11 crystals that contain niobium with their volume per atom and density, calculated with MACE-MPA-0 in MACE 0.3.16. The mean atomic mass is not a calculated result. It follows from the formula.

| crystal | structure | volume per atom (Å³) | density (g/cm³) | mean atomic mass (u) |
|---|---|---|---|---|
| NbRu | Cmmm | 16.051 | 10.034 | 96.99 |
| NbAlRu2 | Heusler | 14.860 | 8.996 | 80.51 |
| Nb4AsP3 | C2 | 16.012 | 6.993 | 67.43 |
| NbFePb2O6 | P4/mmm | 13.372 | 8.185 | 65.91 |
| Li2Nb2Te3O3 | R3 | 19.328 | 5.417 | 63.05 |
| HfTi2NbSi4 | Pmmm | 15.701 | 6.338 | 59.93 |
| HfNbO4 | Pmmn | 11.129 | 8.340 | 55.90 |
| NbO | Pm-3m | 12.785 | 7.072 | 54.45 |
| Zr2NbMo3N6 | P3m1 | 11.393 | 7.861 | 53.94 |
| KNa2Nb3O9 | P3m1 | 13.317 | 4.221 | 33.85 |
| SrNbAl2O6 | R32 | 10.529 | 5.212 | 33.05 |

Where mean atomic mass is higher, volume per atom is mostly larger as well. Against the trend, NbAlRu2 has a higher mean atomic mass than Li2Nb2Te3O3, 80.51 u against 63.05 u, while its volume per atom of 14.860 Å³ is smaller than the 19.328 Å³ of Li2Nb2Te3O3. Volume per atom is largest for Li2Nb2Te3O3 (19.328 Å³) and smallest for SrNbAl2O6 (10.529 Å³).